The table lists 13 point defects in crystals that contain silicon with their maximum shift of a host atom, maximum gap near the Fermi level and outward shift of the neighbours, calculated with r2SCAN in the unnamed code.

```json
[
  {"crystal": "SiTe2", "crystal structure": "–", "defect": "Si vacancy, sheet, cell of 23 atoms", "max. shift of a host atom (Å)": 1.121, "max. gap near the Fermi level (eV)": 1.28, "mean outward shift of neighbours (Å)": -0.297},
  {"crystal": "SiGe4", "crystal structure": "I-4m2", "defect": "Ge vacancy (site 1 of 5), cell of 49 atoms", "max. shift of a host atom (Å)": 0.245, "max. gap near the Fermi level (eV)": 0.25, "mean outward shift of neighbours (Å)": -0.227},
  {"crystal": "ThSiO4", "crystal structure": "I4_1/amd", "defect": "O vacancy, cell of 35 atoms", "max. shift of a host atom (Å)": 0.185, "max. gap near the Fermi level (eV)": 3.17, "mean outward shift of neighbours (Å)": -0.178},
  {"crystal": "ZrSiC2", "crystal structure": "P3m1", "defect": "C vacancy (next to 1 Si and 3 Zr), cell of 31 atoms", "max. shift of a host atom (Å)": 0.147, "max. gap near the Fermi level (eV)": 0.59, "mean outward shift of neighbours (Å)": -0.091},
  {"crystal": "Si3GeO8", "crystal structure": "Cmmm", "defect": "O vacancy (site 2 of 3), cell of 23 atoms", "max. shift of a host atom (Å)": 0.404, "max. gap near the Fermi level (eV)": 3.65, "mean outward shift of neighbours (Å)": -0.061},
  {"crystal": "SiC", "crystal structure": "P6_3mc", "defect": "C vacancy (site 1 of 2), cell of 71 atoms", "max. shift of a host atom (Å)": 0.042, "max. gap near the Fermi level (eV)": 1.43, "mean outward shift of neighbours (Å)": -0.011},
  {"crystal": "Si2GeO6", "crystal structure": "C2", "defect": "Ge vacancy, cell of 35 atoms", "max. shift of a host atom (Å)": 0.178, "max. gap near the Fermi level (eV)": 3.33, "mean outward shift of neighbours (Å)": 0.025},
  {"crystal": "SiGeO4", "crystal structure": "C222_1", "defect": "Ge-on-Si antisite, cell of 24 atoms", "max. shift of a host atom (Å)": 0.134, "max. gap near the Fermi level (eV)": 4.85, "mean outward shift of neighbours (Å)": 0.119},
  {"crystal": "Si7Ge4Sn", "crystal structure": "Cm", "defect": "Sn-on-Si antisite (site 7 of 7), cell of 24 atoms", "max. shift of a host atom (Å)": 0.177, "max. gap near the Fermi level (eV)": 0.43, "mean outward shift of neighbours (Å)": 0.144},
  {"crystal": "SiSn3C4", "crystal structure": "P-43m", "defect": "Sn-on-Si antisite, cell of 32 atoms", "max. shift of a host atom (Å)": 0.233, "max. gap near the Fermi level (eV)": 1.82, "mean outward shift of neighbours (Å)": 0.233},
  {"crystal": "Si2Ge3SnN8", "crystal structure": "Pm", "defect": "Sn-on-Si antisite (site 2 of 2), cell of 42 atoms", "max. shift of a host atom (Å)": 0.444, "max. gap near the Fermi level (eV)": 2.65, "mean outward shift of neighbours (Å)": 0.243},
  {"crystal": "HfSiC2", "crystal structure": "P6_3mc", "defect": "Si-on-C antisite (next to 1 Hf and 3 Si), +0.8% biaxial strain in the (0001) plane, cell of 32 atoms", "max. shift of a host atom (Å)": 0.705, "max. gap near the Fermi level (eV)": 0.97, "mean outward shift of neighbours (Å)": 0.285},
  {"crystal": "HfSi4C5", "crystal structure": "I-4", "defect": "Si-on-C antisite (next to 1 Hf and 3 Si), cell of 40 atoms", "max. shift of a host atom (Å)": 0.674, "max. gap near the Fermi level (eV)": 1.33, "mean outward shift of neighbours (Å)": 0.336}
]
```

Of all entries, the maximum shift of a host atom is largest for the Si vacancy in SiTe2, at 1.121 Å, and smallest for the C vacancy in SiC, at 0.042 Å. The maximum shift of a host atom is of no clear help in judging the maximum gap near the Fermi level for these crystals. The Ge vacancy in Si2GeO6 and the Sn-on-Si antisite in Si7Ge4Sn have nearly the same maximum shift of a host atom (0.178 Å and 0.177 Å) but clearly different maximum gaps near the Fermi level (3.33 eV and 0.43 eV).